The table below covers 14 point defects in crystals that contain ruthenium and gives the change in volume per atom, distance to the site's neighbours and substitution energy of each. SevenNet-l3i5 calculations in SevenNet 0.13.0 supply every value.

| crystal | crystal structure | defect | change in volume (%) | mean distance to neighbours (Å) | substitution energy (eV) |
|---|---|---|---|---|---|
| ZrRuAs | P-62m | Ti-doped, cell of 27 atoms | -0.9 | 3.05 | 0.38 |
| SrNbRu2Si2 | P4mm | Zr-doped, cell of 24 atoms | 0.7 | 2.88 | -0.72 |
| LaRu2 | cubic Laves | Pt-doped, cell of 24 atoms | 0.8 | 2.86 | -1.57 |
| TiTaRu2 | P4/mmm | Nb-doped, cell of 32 atoms | 1.0 | 2.72 | 1.43 |
| RuSi | P2_13 | Re-doped, cell of 32 atoms | 0.1 | 2.71 | 0.64 |
| AlRu | CsCl type | Cd-doped, cell of 32 atoms | 1.9 | 2.71 | 3.14 |
| TiRu | CsCl type | Nb-doped, cell of 32 atoms | 0.7 | 2.69 | 1.29 |
| Al2PtRu | Heusler | Au-doped, cell of 32 atoms | 0.7 | 2.67 | 1.59 |
| Co3RuSi3Ge | R3 | Pt-doped, cell of 32 atoms | 0.7 | 2.65 | 0.06 |
| Co2NiRuSi8 | P4/mmm | Ga-doped, cell of 24 atoms | 4.2 | 2.58 | 2.18 |
| CaRuO3 | P6_322 | Y-doped, cell of 30 atoms | -1.2 | 2.29 | -1.95 |
| SrRuO3 | Imma | F-doped, cell of 30 atoms | 0.8 | 2.18 | -1.07 |
| IrRuO4 | Cmmm | Cl-doped, −1.5% biaxial strain in the (100) plane, cell of 24 atoms | 1.6 | 2.17 | 1.78 |
| RuO2 | rutile | F-doped, cell of 24 atoms | 0.7 | 2.10 | -0.73 |

Ti-doped ZrRuAs has the largest distance to the site's neighbours in the table, at 3.05 Å, and F-doped RuO2 has the smallest, at 2.10 Å. In these data, the change in volume per atom does not follow the distance to the site's neighbours in any clear way. The mean distance to the site's neighbours is 2.19 Å among the 4 crystals that contain oxygen and 2.75 Å among the others.

Each defect energy describes a neutral defect whose atoms come from or go to the pure elements.